The table below lists the band gap and volume per atom of 7 crystals of space group Cmcm, calculated with PBE in the unnamed plane-wave code. The mean atomic mass listed in the table follows from the composition and requires no calculation.

| crystal | mean atomic mass (u) | band gap (eV) | volume per atom (Å³) |
|---|---|---|---|
| Na2WO4 | 42.0 | 4.48 | 15.87 |
| InBr | 97.4 | 1.27 | 34.18 |
| YIn2N3 | 60.1 | 0.53 | 15.90 |
| Fe2WB3 | 54.7 | 0.00 | 8.84 |
| VPO4 | 24.3 | 0.00 | 11.11 |
| NbPO4 | 31.3 | 0.00 | 11.37 |
| TaPO4 | 46.0 | 0.00 | 11.31 |

The largest volume per atom in the table is that of InBr, at 34.18 Å³, whereas Fe2WB3, at 8.84 Å³, has the smallest. The volume per atom tends to be larger where the band gap is larger, although the trend is not strict. One departure from the trend involves Na2WO4 and InBr: Na2WO4 has the larger band gap of the two (4.48 eV versus 1.27 eV) but the smaller volume per atom (15.87 Å³ versus 34.18 Å³). Down the group, the volume per atom does not change monotonically: VPO4 11.11 Å³, NbPO4 11.37 Å³, TaPO4 11.31 Å³. As is common for PBE, the calculated band gaps are expected to fall below the measured values.